**Films that contain tellurium: ionisation energy, minimum direct gap and electron affinity**

This table gives ionisation energy, minimum direct gap and electron affinity for 8 films that contain tellurium. Calculations done in VASP at the r2SCAN+D4 level. Crystal structures: relaxed with PBEsol first. The values here were calculated on those.

```
crystal           crystal structure    film  ionisation energy (eV)  minimum direct gap (eV)  electron affinity (eV)
Ag2Te(010)                   P2_1/c   8.8 Å                   4.877                      0.4                     4.7
HgTe(10-10)                wurtzite  12.0 Å                   5.014                      0.6                     4.4
BiSb3Te4Se2(010)                 Cm   4.2 Å                   4.988                      1.5                     3.5
SrTe(110)                 rock salt  18.7 Å                   4.314                      1.8                     2.5
CdTe(11-20)                wurtzite   9.2 Å                   5.645                      2.2                     3.5
TeO2(101)                  P4_32_12   8.1 Å                   6.276                      2.7                     3.6
MgZnTe2(11-20)                  R3m   8.8 Å                   5.798                      2.7                     3.1
LiTeH(110)                   Pmc2_1   3.7 Å                   5.483                      3.7                     1.8
```

As electron affinity goes up, minimum direct gap mostly goes down. A few rows do not fit. Compare TeO2(101) and SrTe(110). TeO2(101) has the larger electron affinity, 3.6 eV against 2.5 eV. But its minimum direct gap is larger, 2.7 eV against 1.8 eV. Largest value of minimum direct gap is for LiTeH(110) (3.7 eV). Smallest is for Ag2Te(010) (0.4 eV).